Calculations with PBEsol in Quantum ESPRESSO 7.5 gave the volume per atom, density and formation energy shown here for 11 crystals of space group I4/mmm. Unlike the other quantities, the mean atomic mass requires no calculation beyond the formula.

| crystal | mean atomic mass (u) | volume per atom (Å³) | density (g/cm³) | formation energy (eV/atom) |
|---|---|---|---|---|
| Hf2W3N5 | 97.9 | 10.6 | 15.33 | −0.7824 |
| AgAuSn | 141.2 | 19.6 | 11.96 | −0.1312 |
| HfAlPd2 | 104.6 | 16.0 | 10.85 | −0.8412 |
| Ta2PbBi2O9 | 80.8 | 13.4 | 10.03 | −2.1189 |
| BaZrNbPbO6 | 62.5 | 13.9 | 7.47 | −2.7214 |
| Ba3Mo2O7 | 59.7 | 14.3 | 6.92 | −2.5440 |
| Sn5Te4Se | 118.3 | 30.0 | 6.54 | −0.3117 |
| Ti4NbN5 | 35.4 | 9.6 | 6.15 | −1.8047 |
| Rb2SnBr4Cl2 | 75.6 | 31.9 | 3.94 | −1.4301 |
| Li5Br4F | 37.3 | 19.1 | 3.24 | −1.7766 |
| Na5Br4F | 45.4 | 25.5 | 2.95 | −1.7578 |

Na5Br4F has the lowest density in the table, at 2.95 g/cm³. The highest density, 15.33 g/cm³, is found for Hf2W3N5. Where the density is higher, the mean atomic mass is mostly higher as well. Against the trend, Ta2PbBi2O9, although its density (10.03 g/cm³) is higher than that of Sn5Te4Se (6.54 g/cm³), has a mean atomic mass of 80.8 u, which is lower than the 118.3 u of Sn5Te4Se. For Sn5Te4Se the volume per atom is 30.0 Å³, for Ta2PbBi2O9 it is 13.4 Å³. This difference outweighs the higher mean atomic mass of Sn5Te4Se and makes Sn5Te4Se the less dense crystal. Splitting the table into the 3 crystals that contain bromine and the rest gives a mean density of 3.38 g/cm³ for the first group and 9.41 g/cm³ for the second.